**Crystals that contain tin: volume per atom, formation energy and density**

Calculated volume per atom, formation energy and density for 7 crystals that contain tin follow. Method: MACE-MPA-0, program: MACE 0.3.16. Unlike the other columns, mean atomic mass is fixed by the formula.

```
crystal              volume per atom (Å³)  mean atomic mass (u)  formation energy (eV/atom)  density (g/cm³)
SrCaTiSnO6 (I-4)                    12.56                    39                      -2.820            5.158
BaSr3Sn4O12 (P-42m)                 13.97                    53                      -2.357            6.343
LiLaSn2O6 (I-42m)                   13.04                    48                      -2.226            6.101
GeSn3O8 (P3m1)                      27.66                    46                      -1.424            2.786
KLiSn4Br10 (I422)                   32.84                    82                      -1.106            4.171
CuAuSn4Pb4 (C2)                     27.35                   156                      -0.004            9.497
InSn (NiAs type)                    29.70                   117                       0.100            6.529
```

The highest density in the table belongs to CuAuSn4Pb4 (9.497 g/cm³), the lowest to GeSn3O8 (2.786 g/cm³). The table shows a tendency for density to follow mean atomic mass. Crystals with a higher mean atomic mass mostly have a higher density. The tendency does not hold for KLiSn4Br10 and LiLaSn2O6. Despite a higher mean atomic mass (82 u against 48 u), KLiSn4Br10 has a lower density, 4.171 g/cm³ against 6.101 g/cm³. Density is mean atomic mass divided by volume per atom. The atoms of KLiSn4Br10 are heavier than those of LiLaSn2O6, but they also occupy more space, 32.84 Å³ against 13.04 Å³. The larger volume per atom makes KLiSn4Br10 the less dense of the two.